# Overview of band gaps in crystals of space group P4/mmm that contain oxygen

Values of band gaps were calculated for 8 crystals of space group P4/mmm that contain oxygen using r2SCAN+rVV10 in VASP and are tabulated here. Geometries come from a prior relaxation with r2SCAN. The mean atomic mass is computed from the formula and is not an output of the calculations.

```
crystal,band gap (eV),mean atomic mass (u)
KLaTi2O6,2.3,37.0
Ca2ZrTaO6,0.0,44.8
Ba2NbPbO6,0.0,67.1
Ba2TiPbO6,0.4,62.6
Ba2HfPbO6,1.9,75.6
Ba3Nb2SnO9,0.0,57.4
Ba2ZrPbO6,1.8,66.9
Na2TiWO6,0.0,37.4
```

Moving down the group in Ba2TiPbO6 0.4 eV, Ba2ZrPbO6 1.8 eV, Ba2HfPbO6 1.9 eV, the band gap grows steadily. The mean atomic mass and the band gap show no clear relation in this table. A close match in mean atomic mass (67.1 u for Ba2NbPbO6, 66.9 u for Ba2ZrPbO6) does not carry over to band gap, which is 0.0 eV for Ba2NbPbO6 and 1.8 eV for Ba2ZrPbO6.